Band gaps of crystals of space group P2 that contain tin from calculation

The table lists the band gaps of 6 crystals of space group P2 that contain tin, calculated with PBE in GPAW 26.7.0. The crystal structures were relaxed beforehand with PBEsol. The mean atomic mass is derived from the composition and does not depend on the calculations.

```
crystal   mean atomic mass (u)  band gap (eV)
SiSn3O8                     43          1.712
HfSn3O8                     55          2.351
GeSn3O8                     46          1.334
InAg9Sn2                   110          0.000
InAu9Sn2                   177          0.000
Si4GeSn3                    68          0.000
```

Averaged over the 3 crystals that contain oxygen, the band gap is 1.799 eV, compared with 0.000 eV for the rest. Crystals with a higher mean atomic mass mostly have a smaller band gap. HfSn3O8 does not follow this tendency: its mean atomic mass is higher than that of SiSn3O8 (55 u compared with 43 u), yet its band gap is larger (2.351 eV compared with 1.712 eV).